Values: lattice parameter a and minimum direct gap of 8 crystals of space group Pmm2 that contain oxygen, obtained from PBEsol calculations run in SIESTA 5.4.2.

| crystal | a (Å) | minimum direct gap (eV) |
|---|---|---|
| Ba2LaTaO6 | 4.06 | 3.256 |
| HfTiPb2O6 | 4.02 | 2.385 |
| ZrTi2Pb3O9 | 3.99 | 2.350 |
| ZrTiPb2O6 | 4.02 | 2.337 |
| ZrHf2TiO8 | 3.53 | 2.288 |
| Sr2NbBiO6 | 3.99 | 1.987 |
| TaSn2BiO6 | 3.87 | 1.626 |
| ZrHf2GeO8 | 3.52 | 0.962 |

Ba2LaTaO6 has the largest minimum direct gap in the table, 3.256 eV, and ZrHf2GeO8 the smallest, 0.962 eV. The lattice parameter a mostly rises with the minimum direct gap: a larger minimum direct gap tends to come with a larger lattice parameter a. ZrTi2Pb3O9 goes against this: its minimum direct gap is larger than that of ZrTiPb2O6 (2.350 eV against 2.337 eV), yet its lattice parameter a is smaller (3.99 Å against 4.02 Å).